This table holds the band gap and effective hole mass that I calculated for 6 crystals of four elements. The calculations were done with MS2 in VASP. All structures used here had first been relaxed with PBE+D3(BJ).

```
crystal    structure  band gap (eV)  hole mass (mₑ)
SbAsTeSe2        R3m          0.361             0.1
BiSbTeSe2        R3m          0.436             0.1
ScBiTe2Se        R3m          0.424             0.1
W2MoSeS5          Cm          0.976             0.7
ScSbTeSe2        R3m          1.072             0.7
LuAgNF           R3m          0.594             3.0
```

On the whole, a larger band gap goes with a larger effective hole mass in this table. This does not hold for ScSbTeSe2 and LuAgNF. Although ScSbTeSe2 has the larger band gap (1.072 eV against 0.594 eV), its effective hole mass of 0.7 mₑ is smaller than that of LuAgNF, 3.0 mₑ. Of all the crystals, ScSbTeSe2 has the largest band gap, at 1.072 eV, and SbAsTeSe2 has the smallest, at 0.361 eV.